For 7 point defects in crystals that contain copper, we calculated the distance to the site's neighbours and change in volume per atom using r2SCAN as implemented in the unnamed code, and the results are collected here.

```
crystal     crystal structure                      defect  mean distance to neighbours (Å)  change in volume (%)
Cu3AsS4                 I-42m  Ge-doped, cell of 32 atoms                           2.2486                 -0.23
HfCu2P2                 P-3m1  Sc-doped, cell of 30 atoms                           2.6685                  0.17
CuPt                     R-3m  Au-doped, cell of 32 atoms                           2.7078                  0.51
Cu                        fcc  Ga-doped, cell of 27 atoms                           2.5513                  0.81
Cu2O                    Pn-3m  Re-doped, cell of 24 atoms                           1.8931                  0.90
Cu2ZnSnSe4              I-42m   Y-doped, cell of 32 atoms                           2.7056                  1.01
Al2Cu                  I4/mcm                    6.25% Mg                           2.6529                  1.78
```

In this table, the change in volume per atom and the distance to the site's neighbours show no clear relation. The distance to the site's neighbours is largest for Au-doped CuPt (2.7078 Å) and smallest for Re-doped Cu2O (1.8931 Å).